Below, 8 crystals of space group Pmm2 are compared by their volume per atom, density of states near the Fermi level and formation energy. Every entry is a calculated result, obtained with PBEsol in the unnamed code.

| crystal | volume per atom (Å³) | DOS within 0.2 eV of the Fermi level (states/eV per atom) | formation energy (eV/atom) |
|---|---|---|---|
| ZrNbGe2O6 | 13.433 | 0.22 | -2.080 |
| HfTi2TaN4 | 10.138 | 0.41 | -1.673 |
| Sr2InPS6 | 23.507 | 0.02 | -0.994 |
| CuAg2Pd3Sn2 | 16.109 | 0.38 | -0.266 |
| VWC2 | 9.681 | 0.72 | -0.174 |
| CuAu5Sn2 | 18.049 | 0.30 | -0.062 |
| InSbAsP | 22.368 | 0.30 | 0.000 |
| Ge2SnPb | 30.054 | 0.19 | 0.184 |

The volume per atom ranges from 9.681 Å³ for VWC2 to 30.054 Å³ for Ge2SnPb. The density of states near the Fermi level and the volume per atom tend to move in opposite directions. CuAu5Sn2 and ZrNbGe2O6 run against this tendency. CuAu5Sn2 has the higher density of states near the Fermi level (0.30 states/eV per atom against 0.22 states/eV per atom), yet its volume per atom is larger (18.049 Å³ against 13.433 Å³).